Listed below are 15 point defects in crystals that contain hafnium, each with its change in volume per atom, density of states near the Fermi level and distance to the site's neighbours as calculated with PBEsol in Quantum ESPRESSO.

```
crystal	crystal structure	defect	change in volume (%)	DOS within 0.4 eV of the Fermi level (states/eV per atom)	mean distance to neighbours (Å)
ZrHfGe2S8	P422	12.5% N	-6.18	0.3	1.86
HfWN2	P-6	16.7% Mo	-0.11	0.2	2.01
Hf5C2N3	C2/m	20% W	-3.16	0.3	2.24
ZrHf2CN2	I4mm	25% Ti	-2.44	0.3	2.24
Hf4NbN5	R-3m	8.33% Ta	-0.62	0.3	2.24
Hf3Ta2NbC6	Pmm2	16.7% N	-0.85	0.3	2.25
Zr3Hf5N8	P2/m	12.5% C	1.03	0.3	2.26
Hf2CO	R-3m	Ta-doped, cell of 28 atoms	-0.61	0.3	2.27
HfTaC2	R-3m	25% Sc	1.07	0.2	2.27
Zr3Hf3N4	Cm	25% O	0.21	0.5	2.30
Hf2Ta3C5	R-3m	20% O	-0.25	0.3	2.32
Hf3CN2	P-3m1	P-doped, cell of 24 atoms	3.51	0.3	2.42
ZrHf5N6	C2/m	16.7% Se	10.96	0.3	2.58
HfSiO	P4/nmm	Se-doped, cell of 24 atoms	9.82	0.2	2.63
HfMo2	cubic Laves	12.5% Sc	-0.08	0.6	3.14
```

Crystals with a larger change in volume per atom mostly have a larger distance to the site's neighbours as well. An exception appears with HfWN2 with 16.7% Mo and Hf3Ta2NbC6 with 16.7% N. Although HfWN2 with 16.7% Mo has the larger change in volume per atom (-0.11 % against -0.85 %), its distance to the site's neighbours of 2.01 Å is smaller than the 2.25 Å of Hf3Ta2NbC6 with 16.7% N. Between ZrHfGe2S8 with 12.5% N and HfMo2 with 12.5% Sc lies the full spread in distance to the site's neighbours, from 1.86 Å to 3.14 Å.